**Mean nearest-neighbour distance and minimum direct gap of crystals that contain indium, as calculated**

What you see in the table are the mean nearest-neighbour distance and minimum direct gap of 8 crystals that contain indium, calculated with r2SCAN using VASP. The column with the mean atomic mass needs no calculation at all. You can read it off the formula.

```
crystal,mean nearest-neighbour distance (Å),minimum direct gap (eV),mean atomic mass (u)
LuAl2InO6 (P4/mmm),1.980,0.3,44.0
GaIn5P6 (P3m1),2.504,0.8,69.1
Y6ScInN8 (R-3m),2.401,1.3,50.3
Al2In6AsP7 (P3m1),2.486,1.4,64.7
In2O3 (R3m),2.127,1.5,55.5
Ba3In2O6 (I4/mmm),2.255,1.9,67.1
Sr2InPO6 (P4/mmm),2.014,2.5,41.7
Al5InN6 (P4/mmm),1.988,4.3,27.8
```

- Roughly speaking, the crystals that have the larger mean nearest-neighbour distance are also the ones with the higher mean atomic mass, though there are exceptions.
- Y6ScInN8 and In2O3 go against the trend. Y6ScInN8 has the larger mean nearest-neighbour distance of the two (2.401 Å versus 2.127 Å), but its mean atomic mass of 50.3 u is lower than the 55.5 u we get for In2O3.
- If you scan the mean nearest-neighbour distance column, the top value belongs to GaIn5P6 with 2.504 Å and the bottom value to LuAl2InO6 with 1.980 Å.

Keep in mind that a calculation of this kind cannot show whether each of these crystals can actually be made. Some of them exist only on paper.